The table lists the substitution energy and distance to the site's neighbours of 11 lanthanum-doped crystals that contain oxygen, all calculated with PET-OMat-S in UPET.

```json
[
  {"crystal": "Ba2ZrTiO6", "crystal structure": "P4mm", "defect": "La-doped, cell of 40 atoms", "substitution energy (eV)": 3.12, "mean distance to neighbours (Å)": 2.332},
  {"crystal": "GdBi2IO4", "crystal structure": "P4/mmm", "defect": "La-doped, cell of 32 atoms", "substitution energy (eV)": 0.04, "mean distance to neighbours (Å)": 2.508},
  {"crystal": "ThGeO4", "crystal structure": "I4_1/amd", "defect": "La-doped, cell of 36 atoms", "substitution energy (eV)": 2.94, "mean distance to neighbours (Å)": 2.499},
  {"crystal": "Ba2Nb5O9", "crystal structure": "P4/mmm", "defect": "La-doped, cell of 32 atoms", "substitution energy (eV)": 0.14, "mean distance to neighbours (Å)": 2.905},
  {"crystal": "ZrO2", "crystal structure": "rutile", "defect": "La-doped, cell of 24 atoms", "substitution energy (eV)": 3.05, "mean distance to neighbours (Å)": 2.354},
  {"crystal": "Zr2HfTiO8", "crystal structure": "I-4", "defect": "La-doped, cell of 48 atoms", "substitution energy (eV)": 1.78, "mean distance to neighbours (Å)": 2.360},
  {"crystal": "YTaO4", "crystal structure": "P2/c", "defect": "La-doped, cell of 24 atoms", "substitution energy (eV)": 0.30, "mean distance to neighbours (Å)": 2.492},
  {"crystal": "Ba2ZrPbO6", "crystal structure": "Fm-3m", "defect": "La-doped, cell of 40 atoms", "substitution energy (eV)": -1.13, "mean distance to neighbours (Å)": 2.901},
  {"crystal": "TiO2", "crystal structure": "I4_1/amd", "defect": "La-doped, cell of 30 atoms", "substitution energy (eV)": 1.99, "mean distance to neighbours (Å)": 2.304},
  {"crystal": "Sc2Si2O7", "crystal structure": "Fd-3m", "defect": "La-doped, cell of 44 atoms", "substitution energy (eV)": 1.24, "mean distance to neighbours (Å)": 2.287},
  {"crystal": "Y2TaNbO8", "crystal structure": "C2", "defect": "La-doped, cell of 24 atoms", "substitution energy (eV)": 0.29, "mean distance to neighbours (Å)": 2.475}
]
```

Looking at substitution energy, the range runs from -1.13 eV for La-doped Ba2ZrPbO6 up to 3.12 eV for La-doped Ba2ZrTiO6. A higher substitution energy usually comes with a smaller distance to the site's neighbours here, with some exceptions.

La-doped ThGeO4 breaks this: its substitution energy is higher than that of La-doped Sc2Si2O7, 2.94 eV against 1.24 eV, yet its distance to the site's neighbours is larger, 2.499 Å against 2.287 Å. Compare La-doped ZrO2 with La-doped TiO2 as well. The substitution energy is higher for La-doped ZrO2, 3.05 eV against 1.99 eV, yet the distance to the site's neighbours of La-doped ZrO2 is larger: 2.354 Å against 2.304 Å for La-doped TiO2. The 3 crystals that contain titanium have a mean substitution energy of 2.30 eV. For the others it is 0.86 eV.